# Calculated change in volume per atom, distance to the site's neighbours and density of states near the Fermi level of point defects in crystals that contain scandium

The following table holds calculated change in volume per atom, distance to the site's neighbours and density of states near the Fermi level for 10 point defects in crystals that contain scandium. We run all calculations with PBE in VASP 6.6.1.

| crystal | crystal structure | defect | change in volume (%) | mean distance to neighbours (Å) | DOS within 0.4 eV of the Fermi level (states/eV per atom) |
|---|---|---|---|---|---|
| Sc2Nb2BC | Cm | S-doped, cell of 24 atoms | 2.4 | 2.4380 | 0.598 |
| ScNi2 | cubic Laves | Al-doped, cell of 24 atoms | 1.6 | 2.4415 | 0.779 |
| ScTiCo4 | F-43m | Hf-doped, cell of 24 atoms | 1.2 | 2.8720 | 1.296 |
| ScFeGe | P-62m | Ru-doped, cell of 27 atoms | 0.8 | 2.6284 | 0.878 |
| ScTaMo4 | F-43m | 25% W | 0.5 | 2.6655 | 0.545 |
| ScAl3 | P4/mmm | 4.17% Ge, −1.5% biaxial strain in the (001) plane | 0.3 | 2.8926 | 0.337 |
| ScNiSi | Pnma | 12.5% Hf | −0.2 | 2.9849 | 0.539 |
| ScCo3B2 | P6/mmm | 8.33% C | −0.4 | 1.9714 | 0.555 |
| ScN | rock salt | Ta-doped, cell of 32 atoms | −1.0 | 2.1696 | 0.113 |
| ScTaB4 | Pmmm | Ti-doped, cell of 24 atoms | −1.5 | 2.4407 | 0.150 |

Sorting by distance to the site's neighbours does not bring the change in volume per atom values into any clear order. The distance to the site's neighbours of Al-doped ScNi2 (2.4415 Å) is close to that of Ti-doped ScTaB4 (2.4407 Å), while their changes in volume per atom differ clearly: 1.6 % against −1.5 %. The table places ScNiSi with 12.5% Hf at one end of the distance to the site's neighbours range, with 2.9849 Å, and ScCo3B2 with 8.33% C at the other, with 1.9714 Å. For the 3 crystals that contain boron, the mean distance to the site's neighbours is 2.2834 Å. For all others it is 2.6649 Å.